**Computed ionisation energy, electron affinity and minimum direct gap, films with (001) faces**

Below are 11 films with (001) faces with their ionisation energy, electron affinity and minimum direct gap, all calculated with AM05 using SIESTA. The geometries come from an earlier relaxation with another method, PBEsol.

```
crystal        crystal structure                     film  ionisation energy (eV)  electron affinity (eV)  minimum direct gap (eV)
ZrGeO4(001)                    –   10 Å, O at the surface                    7.26                    3.52                     3.78
ZrTiO4(001)                 C2/m                    6.5 Å                    8.10                    4.56                     3.56
Zr2N2O(001)                    –    8 Å, O at the surface                    5.22                    3.55                     2.01
BiSeCl(001)                 Pnma                   11.2 Å                    5.84                    4.12                     1.80
TaNO(001)                 P2_1/c                   10.2 Å                    6.67                    4.91                     1.79
ZrGeSO3(001)                   –   10 Å, S at the surface                    5.74                    4.68                     1.50
Si3Ge2(001)                 C2/m         10.6 Å, H-capped                    4.73                    3.46                     1.31
GeSnO4(001)              P-42_1m                    6.1 Å                    7.67                    6.42                     1.26
SiGe(001)                   C2/m         13.4 Å, H-capped                    4.55                    3.56                     1.19
ZrS2(001)                 P2_1/c                   12.4 Å                    5.17                    4.20                     1.11
ZrGeSeO3(001)                  –  10 Å, Se at the surface                    4.72                    4.42                     0.76
```

The largest minimum direct gap belongs to ZrGeO4(001), at 3.78 eV, and the smallest minimum direct gap to ZrGeSeO3(001), at 0.76 eV. Crystals with a larger minimum direct gap mostly have a higher ionisation energy. Compare Zr2N2O(001) and GeSnO4(001): Zr2N2O(001) has the larger minimum direct gap (2.01 eV, 1.26 eV), but the lower ionisation energy (5.22 eV, 7.67 eV).